### Calculated values of density and volume per atom for crystals that contain titanium

Listed below are the density and volume per atom of 20 crystals that contain titanium, as calculated with r2SCAN in VASP 6.6.1. No calculation is required for the mean atomic mass, which is determined by the formula.

```
crystal     structure  density (g/cm³)  mean atomic mass (u)  volume per atom (Å³)
TiH2            Pn-3m              2.8                    17                   9.8
TiCO3            R-3c              3.9                    22                   9.3
TiH          P4_2/mmc              4.1                    24                   9.9
TiH         rock salt              4.4                    24                   9.1
TiO2         P4_2/nmc              4.5                    27                   9.8
Ti4H3           P-42m              4.1                    28                  11.1
TiO         NiAs type              5.5                    32                   9.7
TiSi2            Fddd              4.1                    35                  14.0
TiAl             R-3m              3.9                    37                  16.1
TiSi            Fd-3m              4.4                    38                  14.3
TiSi           P4/mmm              4.4                    38                  14.3
ZrTiN2           R-3m              6.4                    42                  10.8
Ti3Al           P-6m2              4.2                    43                  17.1
KTi2BiO6        Fm-3m              6.2                    44                  11.8
TiCo      zinc blende              4.8                    53                  18.3
TiTe      zinc blende              4.8                    88                  30.2
TiTe        NiAs type              6.8                    88                  21.6
TiTe2       CdI2 type              5.9                   101                  28.3
TiAu          WC type             11.7                   122                  17.4
Ti3Pt5         I4/mmm             15.3                   140                  15.2
```

A broad positive relation between mean atomic mass and density is seen: the crystals with a higher mean atomic mass mostly show a higher density. Counter to the trend, Ti3Al shows a density of 4.2 g/cm³, which is lower than the 5.5 g/cm³ found for TiO, even though Ti3Al has the higher mean atomic mass (43 u against 32 u). Despite heavier atoms, Ti3Al is the less dense of the two. The reason is the volume per atom, which is 17.1 Å³ for Ti3Al and only 9.7 Å³ for TiO. The density is highest for Ti3Pt5 (15.3 g/cm³) and lowest for TiH2 (2.8 g/cm³).